Outward shift of the neighbours, maximum shift of a host atom and defect formation energy of point defects in crystals that contain zirconium

For 8 point defects in crystals that contain zirconium, the outward shift of the neighbours, maximum shift of a host atom and defect formation energy were calculated with PET-MAD-S 1.6. The calculations were done in UPET. The table shows the results.

| crystal | crystal structure | defect | mean outward shift of neighbours (Å) | max. shift of a host atom (Å) | defect formation energy (eV) |
|---|---|---|---|---|---|
| Zr5C3N2 | R-3m | Zr vacancy (site 2 of 3), cell of 39 atoms | 0.10 | 0.122 | 6.12 |
| Zr4MoC5 | R-3m | C vacancy (site 3 of 3), cell of 29 atoms | 0.20 | 0.330 | -0.68 |
| ZrSnS4 | Pc | S-on-Sn antisite, cell of 24 atoms | 0.02 | 0.251 | 2.56 |
| ZrMo2 | cubic Laves | Mo vacancy, cell of 23 atoms | -0.03 | 0.056 | 3.07 |
| Zr4Hf2CN5 | P3m1 | C-on-N antisite (site 2 of 5), cell of 36 atoms | -0.02 | 0.033 | 1.60 |
| Zr2HfTi2N5 | Cm | Ti vacancy (site 1 of 2), cell of 29 atoms | 0.12 | 0.143 | 2.57 |
| ZrTa3C4 | Pm-3m | Ta vacancy, cell of 31 atoms | 0.04 | 0.081 | 4.96 |
| ZrAl3 | I4/mmm | Al vacancy (site 1 of 3), cell of 39 atoms | -0.02 | 0.055 | 1.54 |

Of all crystals in the table, the Zr vacancy in Zr5C3N2 has the highest defect formation energy, at 6.12 eV. The C vacancy in Zr4MoC5 has the lowest defect formation energy, at -0.68 eV. I could not find a clear trend between the maximum shift of a host atom and the defect formation energy in this table. The defect energies assume exchange of atoms with the pure elements. The defects themselves are neutral.